**Crystals of three elements, calculated maximum zone-centre phonon frequency without LO shift, mean nearest-neighbour distance and density**

Below are maximum zone-centre phonon frequency without LO shift, mean nearest-neighbour distance and density of 14 crystals of three elements. All values were calculated with MACE-MPA-0 in MACE.

```
crystal,"max. phonon at Γ, no LO shift (cm⁻¹)",mean nearest-neighbour distance (Å),density (g/cm³)
In4BiSb3 (I4mm),140,3.024,6.9
NiReBi (half-Heusler),171,2.615,13.7
HfTiSi4 (F222),334,2.601,6.2
LiCo2Sn (Heusler),353,2.581,7.6
TiCuMo (half-Heusler),161,2.579,6.5
Al2Co3Cu3 (Fmmm),318,2.510,7.5
Fe3Ni8Pt (C2/m),279,2.510,9.9
Co3Ni2Pd (P3m1),257,2.476,9.4
MnNi2Si (Heusler),274,2.471,7.2
NiPtSi4 (R-3m),320,2.388,6.8
ZrWN2 (P-3m1),450,2.221,11.2
Sr5Sb3O12 (P-1),710,2.141,5.6
TiNbO4 (Pmma),643,1.906,3.1
YAsO3 (R3m),700,1.904,3.9
```

On the whole, mean nearest-neighbour distance runs against maximum zone-centre phonon frequency without LO shift: the higher the maximum zone-centre phonon frequency without LO shift, the smaller the mean nearest-neighbour distance, with exceptions. One exception: the maximum zone-centre phonon frequency without LO shift of HfTiSi4 is higher than that of Co3Ni2Pd, 334 cm⁻¹ against 257 cm⁻¹, yet its mean nearest-neighbour distance, 2.601 Å, is larger than 2.476 Å. A further exception is LiCo2Sn versus MnNi2Si. Despite the higher maximum zone-centre phonon frequency without LO shift of LiCo2Sn, 353 cm⁻¹ against 274 cm⁻¹, its mean nearest-neighbour distance is larger, 2.581 Å against 2.471 Å.